I ran PBEsol calculations in GPAW for 13 films with (001) faces, and the table gives the mean nearest-neighbour distance and minimum direct gap that came out of them.

| crystal | crystal structure | film | mean nearest-neighbour distance (Å) | minimum direct gap (eV) |
|---|---|---|---|---|
| KNaTe(001) | Pnma | 4.6 Å | 3.100 | 1.89 |
| CsSrBr3(001) | Pnma | 8.1 Å | 3.056 | 4.17 |
| Na2Li3I5(001) | – | 15 Å, Na at the surface | 2.950 | 4.11 |
| CaSe(001) | rock salt | 8.8 Å | 2.901 | 2.14 |
| PbS(001) | rock salt | 14.8 Å | 2.818 | 0.63 |
| MgSe(001) | rock salt | 10.9 Å | 2.667 | 2.32 |
| Na3Li2Cl5(001) | – | 14 Å, Li at the surface | 2.612 | 5.00 |
| Na3AsS4(001) | I-43m | 7.0 Å | 2.424 | 2.13 |
| BaSeS3(001) | P2_1/m | 20.4 Å | 2.405 | 0.88 |
| SrCa2O3(001) | – | 14 Å, Sr at the surface | 2.386 | 2.02 |
| ZrHfO4(001) | – | 7 Å, O at the surface | 2.008 | 3.65 |
| HfTiO4(001) | P2_1 | 10.1 Å | 1.969 | 2.68 |
| Ta2ZnO6(001) | C2 | 17.5 Å | 1.872 | 3.89 |

Knowing the minimum direct gap of a crystal in this table tells me little about its mean nearest-neighbour distance. The mean minimum direct gap is 1.21 eV for the 3 crystals that contain sulfur and 3.19 eV for all other crystals here.